The minimum direct gaps of crystals that contain lead

For 14 crystals that contain lead, the minimum direct gaps were calculated with GLLB-SC, using GPAW. The results are collected in the table that follows. Relaxation of the crystal structures preceded these calculations and was carried out with r2SCAN. Mean atomic masses follow from the chemical formulas and are therefore not computed quantities.

| crystal | structure | minimum direct gap (eV) | mean atomic mass (u) |
|---|---|---|---|
| SnPbO3 | R-3 | 5.428 | 74.78 |
| Pb4Te2SeS | C2/m | 1.308 | 149.38 |
| MgSnPbS3 | P3m1 | 1.082 | 74.40 |
| PbCl2 | rutile | 5.231 | 92.70 |
| Pb8Se5S3 | Pmm2 | 0.978 | 134.29 |
| Rb2PbCl6 | Fm-3m | 2.815 | 65.65 |
| Ag2PbO2 | C2/c | 3.183 | 90.99 |
| ScNbPb2O6 | P4/mmm | 2.953 | 64.83 |
| Cd2Pb6Se5S3 | Pm | 1.254 | 122.44 |
| HgPb5S6 | P-6m2 | 1.668 | 119.08 |
| CaPbF6 | Fm-3m | 7.196 | 45.16 |
| Sr2PbO4 | I4/mmm | 3.389 | 63.78 |
| ZrTi2Pb3O9 | Pmm2 | 3.799 | 63.50 |
| K2PbF6 | Fm-3m | 6.509 | 44.38 |

The minimum direct gap ranges from 0.978 eV for Pb8Se5S3 to 7.196 eV for CaPbF6. The table points to an inverse tendency: the mean atomic mass mostly declines as the minimum direct gap grows. The tendency does not hold everywhere. For PbCl2, the minimum direct gap is 5.231 eV, above the 2.815 eV of Rb2PbCl6, but the mean atomic mass of PbCl2, 92.70 u, is higher than that of Rb2PbCl6, 65.65 u. Averaged over the 5 crystals that contain sulfur, the minimum direct gap is 1.258 eV. For the remainder, the average is 4.500 eV.